Calculated substitution energy and change in volume per atom of point defects in crystals that contain nitrogen

For 12 point defects in crystals that contain nitrogen, this entry gives substitution energy and change in volume per atom as obtained from PET-MAD-S 1.6+D3(BJ) calculations in UPET.

```
crystal	crystal structure	defect	substitution energy (eV)	change in volume (%)
Al2Ga3InN6	Pm	Pb-doped, cell of 24 atoms	5.37	4.6
InN	zinc blende	Si-doped, cell of 32 atoms	3.46	4.0
Si5GeN8	I-4	Ga-doped, cell of 28 atoms	2.85	1.9
Al2PN	P3m1	Hg-doped, cell of 36 atoms	2.43	1.9
Y2ScGaN4	R-3m	Ca-doped, cell of 32 atoms	1.94	-0.3
ScAlN2	R-3m	Si-doped, cell of 28 atoms	1.61	-0.8
Sc3AlN4	I4/mmm	Ti-doped, cell of 32 atoms	0.67	-1.0
GaIn3N4	Cm	Ge-doped, +1.2% biaxial strain in the (001) plane, cell of 32 atoms	0.56	-0.1
HfIN	R-3m	Y-doped, cell of 24 atoms	0.03	1.6
Y2ScInN4	R3m	Si-doped, cell of 32 atoms	-0.14	-0.5
Y3Al2GaIn2N8	Cm	Zr-doped, cell of 32 atoms	-0.65	-1.8
Sc2Ga3InN6	Pm	Al-doped, cell of 24 atoms	-2.22	-0.9
```

In this set the substitution energy is highest for Pb-doped Al2Ga3InN6 (5.37 eV) and lowest for Al-doped Sc2Ga3InN6 (−2.22 eV). A larger change in volume per atom goes, on the whole, with a higher substitution energy. Y-doped HfIN runs against this tendency: its change in volume per atom of 1.6 % is larger than that of Si-doped ScAlN2 (−0.8 %), yet its substitution energy, 0.03 eV, is lower than the 1.61 eV of Si-doped ScAlN2. A further exception is Si-doped Y2ScInN4: its change in volume per atom of −0.5 % is larger than the −1.0 % of Ti-doped Sc3AlN4, yet its substitution energy of −0.14 eV is lower than that of Ti-doped Sc3AlN4 (0.67 eV).

Defect energies are given for neutral defects, with atoms exchanged with the pure elements.